Calculations with TPSS in VASP provide the volume per atom, effective hole mass and minimum direct gap of 12 crystals of three elements, which are given in the table below.

```
crystal                    volume per atom (Å³)  hole mass (mₑ)  minimum direct gap (eV)
KGeI3 (cubic perovskite)                 40.870            0.05                    0.563
CaMg2Bi2 (P-3m1)                         30.399            0.10                    0.617
Ga5As4P (Cm)                             22.723            0.12                    0.690
Cd3Te2Se (Imm2)                          33.846            0.17                    0.668
HfSnO3 (cubic perovskite)                13.964            0.39                    1.756
AlGa2N3 (P3m1)                           11.258            0.44                    2.166
Zn2CdS3 (P3m1)                           21.739            0.52                    1.573
YGaN2 (R-3m)                             12.098            0.65                    1.750
KLiTe (P4/nmm)                           30.712            0.67                    2.677
Ca2ZnN2 (I4/mmm)                         16.192            0.78                    0.967
HfGeO4 (Cmmm)                            11.211            1.67                    1.621
SrSO3 (P2_1/m)                           14.455            2.35                    4.643
```

In general, a larger minimum direct gap goes together with a larger effective hole mass. HfSnO3 and Ca2ZnN2 form an exception: with minimum direct gap values of 1.756 eV and 0.967 eV, the effective hole mass of HfSnO3 (0.39 mₑ) is smaller than that of Ca2ZnN2 (0.78 mₑ). A further exception is found when AlGa2N3 is compared with HfGeO4: AlGa2N3 has the larger minimum direct gap (2.166 eV against 1.621 eV), yet its effective hole mass is smaller than that of HfGeO4 (0.44 mₑ against 1.67 mₑ). For the 3 crystals that contain oxygen, the minimum direct gap averages 2.673 eV, against 1.297 eV for the other crystals.